**Calculated volume per atom and density: crystals that contain lead**

The table lists volume per atom and density for 8 crystals that contain lead, calculated with LDA in VASP. Mean atomic masses are taken from the formulas, not from the calculations.

<table>
<tr><th>crystal</th><th>volume per atom (Å³)</th><th>mean atomic mass (u)</th><th>density (g/cm³)</th></tr>
<tr><td>CsPbBr3 (cubic perovskite)</td><td>38.8</td><td>116</td><td>5.0</td></tr>
<tr><td>Pb2TeSe (R-3m)</td><td>30.0</td><td>155</td><td>8.6</td></tr>
<tr><td>PbSb (rock salt)</td><td>29.9</td><td>164</td><td>9.1</td></tr>
<tr><td>BaPb (rock salt)</td><td>43.0</td><td>172</td><td>6.6</td></tr>
<tr><td>CdPbS2 (R-3m)</td><td>21.9</td><td>96</td><td>7.3</td></tr>
<tr><td>Lu3PbC (Pm-3m)</td><td>20.4</td><td>149</td><td>12.1</td></tr>
<tr><td>Pb2O (Pn-3m)</td><td>25.2</td><td>143</td><td>9.5</td></tr>
<tr><td>FePbO3 (cubic perovskite)</td><td>10.7</td><td>62</td><td>9.7</td></tr>
</table>

In most cases, the higher the density, the smaller the volume per atom. PbSb and CdPbS2 depart from this. The density of PbSb is higher (9.1 g/cm³ against 7.3 g/cm³), but its volume per atom is larger (29.9 Å³ against 21.9 Å³). Although PbSb has the larger volume per atom, it is the denser of the two. The reason is its mean atomic mass of 164 u, compared with 96 u for CdPbS2. Density is mean atomic mass over volume per atom.